This table covers 7 sheets that contain tellurium. The layer spacing, interlayer binding energy and mean nearest-neighbour distance shown for each were computed with LDA, and the runs were done in Quantum ESPRESSO.

```
crystal                           form  layer spacing (Å)  binding energy of the two layers (J/m²)  mean nearest-neighbour distance (Å)
NbTeSe   turned 180°, Se over a hollow              6.338                                    0.363                                2.636
PtTeSe         turned 180°, Te over Te              5.267                                    0.343                                2.571
MoTeSe      parallel, Se over a hollow              6.653                                    0.220                                2.575
Ga2TeSe  turned 180°, Te over a hollow              7.922                                    0.163                                2.474
MoTeS           turned 180°, Te over S              7.133                                    0.106                                2.497
WTeS               parallel, S over Te              7.215                                    0.094                                2.504
MoTe2          turned 180°, Te over Te              7.729                                    0.089                                2.699
```

Of all the crystals listed, Ga2TeSe has the largest layer spacing (7.922 Å) and PtTeSe the smallest (5.267 Å). On the whole, a larger layer spacing goes with a lower interlayer binding energy, but not in every case. The trend does not hold for Ga2TeSe and WTeS. With 7.922 Å against 7.215 Å, Ga2TeSe has the larger layer spacing, and still its interlayer binding energy, at 0.163 J/m², is higher than that of WTeS, at 0.094 J/m².